**Worked example: effective hole mass, mean nearest-neighbour distance and effective electron mass of crystals that contain aluminium**

The table below lists the effective hole mass, mean nearest-neighbour distance and effective electron mass of 10 crystals that contain aluminium, all calculated with PBE in VASP.

| crystal | structure | hole mass (mₑ) | mean nearest-neighbour distance (Å) | electron mass (mₑ) |
|---|---|---|---|---|
| Al4GaBN6 | P3m1 | 0.726 | 1.821 | 0.3 |
| CsAlH4 | I-4m2 | 1.443 | 1.881 | 0.5 |
| AlGa2In3N6 | P1 | 0.291 | 1.992 | 0.1 |
| LaSc2AlO6 | R3 | 2.250 | 2.032 | 1.4 |
| YScAl2Ga2N6 | Pmm2 | 0.483 | 2.086 | 0.3 |
| Al5AgS8 | F-43m | 1.063 | 2.359 | 0.2 |
| AlGa3P4 | Cm | 0.286 | 2.380 | 0.2 |
| Al8As7P | Pm | 0.241 | 2.457 | 0.3 |
| Al5Sb2As2P | Cm | 0.327 | 2.494 | 0.4 |
| AlIn4P5 | Imm2 | 0.168 | 2.498 | 0.1 |

Here the two properties run against each other: where the mean nearest-neighbour distance is larger, the effective hole mass is usually smaller. A departure from this is found for LaSc2AlO6 and Al4GaBN6. Although the mean nearest-neighbour distance of LaSc2AlO6 is larger (2.032 Å versus 1.821 Å), its effective hole mass is larger (2.250 mₑ versus 0.726 mₑ). A further exception is found with Al5AgS8 and AlGa2In3N6. Of the two, Al5AgS8 has the larger mean nearest-neighbour distance, 2.359 Å compared with 1.992 Å for AlGa2In3N6, but its effective hole mass is larger, at 1.063 mₑ against 0.291 mₑ. The mean nearest-neighbour distance ranges from 1.821 Å for Al4GaBN6 up to 2.498 Å for AlIn4P5.